### Table: maximum atomic spin moment, degree of spin polarisation near the Fermi level and density of states near the Fermi level of crystals that contain gadolinium

We look at 8 crystals that contain gadolinium. Their maximum atomic spin moment, degree of spin polarisation near the Fermi level and density of states near the Fermi level were calculated with r2SCAN+rVV10. The code was VASP. The structures used here come from an earlier relaxation with PBEsol.

```
crystal	structure	max. spin moment of an atom (μB)	degree of spin polarisation (%)	DOS within 0.2 eV of the Fermi level (states/eV per atom)
GdYSi4	I-4m2	6.789	0	0.39
GdRu2Ge2	I4/mmm	6.832	5	0.51
GdC2	I4/mmm	6.758	10	0.26
GdRu2Si2	I4/mmm	6.833	10	0.47
GdOs2Si2	I4/mmm	6.824	12	0.55
GdNi2Si2	I4/mmm	6.825	18	0.61
GdCoNi4	Cmmm	6.713	53	0.70
GdP	rock salt	6.786	59	0.07
```

Density of states near the Fermi level does not tell us much about degree of spin polarisation near the Fermi level here. There is no clear pattern. GdCoNi4 has the highest density of states near the Fermi level, at 0.70 states/eV per atom. GdP has the lowest, at 0.07 states/eV per atom.